## Volume per atom and density of crystals of space group R-3

We calculate the volume per atom and density of 12 crystals of space group R-3 with MACE-MPA-0, running MACE, and collect the results in this table. We derive the mean atomic mass from the chemical formula, not from the calculations.

| crystal | volume per atom (Å³) | density (g/cm³) | mean atomic mass (u) |
|---|---|---|---|
| AlGaF6 | 11.962 | 3.66 | 26.34 |
| MgTiO3 | 10.636 | 3.75 | 24.03 |
| TiGeO3 | 14.668 | 3.81 | 33.70 |
| TiFeO3 | 11.057 | 4.56 | 30.34 |
| CaY2CrO6 | 13.061 | 4.65 | 36.59 |
| LuScB2O6 | 10.781 | 5.20 | 33.75 |
| ZrCoO3 | 12.079 | 5.45 | 39.63 |
| Y2AlGaO6 | 10.876 | 5.66 | 37.05 |
| SiGe3O8 | 8.643 | 5.99 | 31.16 |
| AlIn3O6 | 12.057 | 6.44 | 46.74 |
| La2MgGeO6 | 12.060 | 6.48 | 47.07 |
| In2O3 | 14.056 | 6.56 | 55.53 |

AlGaF6 shows the lowest density (3.66 g/cm³), while In2O3 shows the highest (6.56 g/cm³). Crystals with a higher mean atomic mass mostly have a higher density as well.

CaY2CrO6 breaks the pattern relative to SiGe3O8. Its mean atomic mass is higher (36.59 u against 31.16 u), while its density is lower (4.65 g/cm³ against 5.99 g/cm³). More room per atom explains why CaY2CrO6 falls below SiGe3O8 in density even with heavier atoms: the volume per atom is 13.061 Å³ for CaY2CrO6 and 8.643 Å³ for SiGe3O8. For the 3 crystals that contain titanium, the density averages 4.04 g/cm³, compared with 5.57 g/cm³ for the rest.